# Hydrogen interstitials, maximum shift of a host atom, density of states near the Fermi level and defect formation energy

The table below gives maximum shift of a host atom, density of states near the Fermi level and defect formation energy for 14 hydrogen interstitials, all calculated with r2SCAN using the unnamed plane-wave code.

\begin{tabular}{lrrrrr}
\hline
crystal & crystal structure & defect & max. shift of a host atom (Å) & DOS within 0.4 eV of the Fermi level (states/eV per atom) & defect formation energy (eV) \\
\hline
Ti & P6/mmm & H interstitial, cell of 37 atoms & 0.08 & 0.98 & -0.55 \\
LaAu & Cmcm & H interstitial, −0.5\% biaxial strain in the (001) plane, cell of 25 atoms & 0.24 & 0.71 & -0.48 \\
ScC & rock salt & H interstitial, cell of 55 atoms & 0.07 & 0.66 & -0.76 \\
CaAg & CsCl type & H interstitial, cell of 33 atoms & 0.14 & 0.59 & -0.30 \\
Ti2N & P4\_2/mnm & H interstitial, cell of 25 atoms & 0.02 & 0.44 & -0.48 \\
TaW2 & Fmmm & H interstitial, cell of 37 atoms & 0.06 & 0.42 & 0.08 \\
Hf2AlN & P6\_3/mmc & H interstitial, cell of 33 atoms & 0.11 & 0.32 & -0.07 \\
BaPd2As2 & P4/mmm & H interstitial, cell of 31 atoms & 0.13 & 0.30 & 0.07 \\
TiIrO4 & Cmmm & H interstitial, cell of 25 atoms & 0.22 & 0.30 & -0.47 \\
Zr3Hf2N5 & C2/m & H interstitial, cell of 31 atoms & 0.15 & 0.30 & 1.29 \\
Al3Rh2Ru & P4/mmm & H interstitial, cell of 25 atoms & 0.11 & 0.21 & 0.53 \\
ThPd3 & P6\_3/mmc & H interstitial, cell of 33 atoms & 0.09 & 0.21 & 0.24 \\
TaNbP2 & Cm & H interstitial, cell of 37 atoms & 0.04 & 0.20 & -0.08 \\
Si3C & Imm2 & H interstitial, cell of 41 atoms & 0.06 & 0.07 & 0.90 \\
\hline
\end{tabular}

Of all entries, the H interstitial in Zr3Hf2N5 has the highest defect formation energy, at 1.29 eV, and the H interstitial in ScC has the lowest, at −0.76 eV. I see a general tendency for a higher density of states near the Fermi level to go with a lower defect formation energy. One exception is the H interstitial in Zr3Hf2N5: its density of states near the Fermi level is higher than that of the H interstitial in TaNbP2 (0.30 states/eV per atom against 0.20 states/eV per atom), yet its defect formation energy is higher (1.29 eV against −0.08 eV). Of the entries, 3 contain titanium. Their mean defect formation energy is −0.50 eV, while the other crystals come to 0.13 eV.